### Crystals that contain mercury: calculated shear modulus and longitudinal speed of sound

For 14 crystals that contain mercury we calculated the shear modulus and longitudinal speed of sound with PBEsol, using VASP. The results are collected in the table below.

| crystal | shear modulus (GPa) | longitudinal speed of sound (km/s) |
|---|---|---|
| Hg4Se3S (P-43m) | 14.37 | 3.03 |
| GaAgHg2Se2S2 (Fmm2) | 16.82 | 3.50 |
| Hg2SeS (P3m1) | 14.54 | 3.08 |
| Zn3HgTe2Se2 (P3m1) | 19.85 | 3.52 |
| HgAs2O6 (P-31m) | 42.10 | 5.24 |
| Zn3HgSeS3 (P3m1) | 25.96 | 4.32 |
| ZnHg3Te4 (P-43m) | 15.52 | 2.94 |
| CdHg3S4 (Cm) | 16.04 | 3.44 |
| MgCd2HgTe4 (I-4) | 13.28 | 3.14 |
| ZnHg3Se2S2 (P3m1) | 16.05 | 3.28 |
| Cd3HgTe3S (Pm) | 13.43 | 3.16 |
| Cd5HgTe4Se2 (P3m1) | 13.55 | 3.18 |
| Ti3Hg (Pm-3n) | 76.93 | 5.26 |
| Be2HgS3 (P3m1) | 38.25 | 5.07 |

In most rows, a higher longitudinal speed of sound is paired with a higher shear modulus. Treat this as a tendency, not a rule. When Cd3HgTe3S and ZnHg3Te4 are compared, the tendency is reversed: Cd3HgTe3S has the higher longitudinal speed of sound, 3.16 km/s against 2.94 km/s, yet its shear modulus is lower, 13.43 GPa against 15.52 GPa.

Of the crystals listed, Ti3Hg has the highest longitudinal speed of sound (5.26 km/s) and ZnHg3Te4 has the lowest longitudinal speed of sound (2.94 km/s). HgAs2O6 and Ti3Hg are close in longitudinal speed of sound, at 5.24 km/s and 5.26 km/s, while their shear modulus differs noticeably: 42.10 GPa for HgAs2O6, 76.93 GPa for Ti3Hg.